Elastic constant C44 and shear modulus of crystals of two elements from calculation

We report the elastic constant C44 and shear modulus of 10 crystals of two elements. Each value was calculated with MACE-MPA-0, as implemented in MACE 0.3.16.

| crystal | structure | C44 (GPa) | shear modulus (GPa) |
|---|---|---|---|
| AgPt3 | Cu3Au type | 80 | 58.55 |
| Ni2Si | antifluorite | 53 | 49.97 |
| AlRu | P2_13 | 49 | 46.13 |
| BeTe | wurtzite | 30 | 36.17 |
| YAg | CsCl type | 35 | 29.88 |
| WAs2 | I4/mmm | 6 | 29.44 |
| PrMg3 | Fm-3m | 35 | 26.24 |
| LiAg2 | P-62m | 18 | 22.47 |
| SnS | rock salt | 12 | 21.04 |
| Y3Ag2 | P4/mbm | 21 | 8.67 |

Values of the elastic constant C44 lie between 6 GPa, for WAs2, and 80 GPa, for AgPt3. The shear modulus mostly increases together with the elastic constant C44. The trend does not hold for Y3Ag2 and WAs2. Although the elastic constant C44 of Y3Ag2 is higher (21 GPa compared with 6 GPa), its shear modulus is lower, at 8.67 GPa against 29.44 GPa.